**The density of states near the Fermi level, outward shift of the neighbours and defect formation energy of point defects in crystals that contain silicon**

The table below collects the density of states near the Fermi level, outward shift of the neighbours and defect formation energy of 11 point defects in crystals that contain silicon, all of them calculated with PBEsol in GPAW.

| crystal | crystal structure | defect | DOS within 0.4 eV of the Fermi level (states/eV per atom) | mean outward shift of neighbours (Å) | defect formation energy (eV) |
|---|---|---|---|---|---|
| ScHfSi | P6_3/mmc | Sc vacancy, cell of 35 atoms | 0.84 | −0.165 | 1.9 |
| LaYSi | I4/mmm | Y vacancy, cell of 29 atoms | 0.99 | −0.151 | 0.4 |
| HfTiSi2 | Pmc2_1 | Ti vacancy, cell of 31 atoms | 0.42 | −0.048 | 3.6 |
| WMoSi2Ge2 | P4mm | Mo vacancy, cell of 23 atoms | 0.23 | −0.034 | 3.3 |
| Si3GeC2 | Pmm2 | C vacancy (site 1 of 3), cell of 23 atoms | 0.18 | 0.001 | 1.9 |
| WSi2 | I4/mmm | Si-on-W antisite, −3.6% biaxial strain in the (001) plane, cell of 27 atoms | 0.25 | 0.017 | 5.2 |
| CoNiSi4 | R-3m | Ni-on-Co antisite, cell of 24 atoms | 0.17 | 0.026 | 0.4 |
| Si5Ge2C3 | Imm2 | Ge-on-Si antisite (site 3 of 3), cell of 30 atoms | 0.16 | 0.057 | 0.7 |
| SiGeSn | P3m1 | Sn-on-Si antisite (next to 4 Sn), cell of 24 atoms | 0.07 | 0.140 | 0.1 |
| TaSi3C4 | P3m1 | Si vacancy (site 2 of 3), cell of 31 atoms | 0.24 | 0.172 | 5.3 |
| Si2Ge3C | P3m1 | Si-on-C antisite, cell of 24 atoms | 0.13 | 0.275 | −2.5 |

Comparing the outward shift of the neighbours with the density of states near the Fermi level, one finds that a larger outward shift of the neighbours goes with a lower density of states near the Fermi level in most of the table. The tendency does not hold everywhere. Compared with the Ni-on-Co antisite in CoNiSi4, the Si vacancy in TaSi3C4 has the larger outward shift of the neighbours (0.172 Å against 0.026 Å) but a density of states near the Fermi level that is higher, 0.24 states/eV per atom against 0.17 states/eV per atom.

Another departure occurs between the Si-on-W antisite in WSi2 and the Mo vacancy in WMoSi2Ge2. Here the Si-on-W antisite in WSi2 combines the larger outward shift of the neighbours, 0.017 Å as against −0.034 Å, with a density of states near the Fermi level of 0.25 states/eV per atom that is higher than that of the Mo vacancy in WMoSi2Ge2 (0.23 states/eV per atom). The outward shifts of the neighbours range from −0.165 Å for the Sc vacancy in ScHfSi up to 0.275 Å for the Si-on-C antisite in Si2Ge3C.

All defects are taken to be neutral, with energies given for the exchange of atoms with the pure elements.